Calculated effective electron mass, volume per atom, formation energy and minimum direct gap of crystals that contain tellurium

Listed below are the effective electron mass, volume per atom, formation energy and minimum direct gap of 8 crystals that contain tellurium. None of the values is taken from experiment: each was calculated with rev-vdW-DF2, with VASP used for the runs.

```
crystal,electron mass (mₑ),volume per atom (Å³),formation energy (eV/atom),minimum direct gap (eV)
MoTeN3F3 (Cm),0.262,22.142,-0.835,0.85
MoTeSe (R3m),0.536,22.850,-0.445,1.28
WMo3Te4Se4 (Pm),0.552,22.988,-0.409,0.91
Ge8Te2Se5S (Pm),0.221,24.389,-0.204,0.64
As4Te3S3 (Cm),0.161,24.587,-0.084,0.53
WMo3Te8 (P-6m2),0.491,25.376,-0.205,0.95
Ge2BiAsTe5 (P3m1),0.102,29.375,-0.100,0.41
Ge2BiSbTe5 (P3m1),0.106,30.669,-0.138,0.42
```

On the whole, a larger volume per atom is accompanied by a higher formation energy, though some exceptions occur. If Ge2BiSbTe5 is compared with As4Te3S3, the tendency is seen to be reversed. The volume per atom of Ge2BiSbTe5 (30.669 Å³) is larger than that of As4Te3S3 (24.587 Å³), whereas its formation energy (-0.138 eV/atom) is lower than that of As4Te3S3 (-0.084 eV/atom).

If the crystals that contain germanium are taken separately, 3 in number, their mean volume per atom is found to be 28.144 Å³, compared with 23.589 Å³ for the remainder. The largest volume per atom in the table is found for Ge2BiSbTe5, at 30.669 Å³, and the smallest volume per atom for MoTeN3F3, at 22.142 Å³.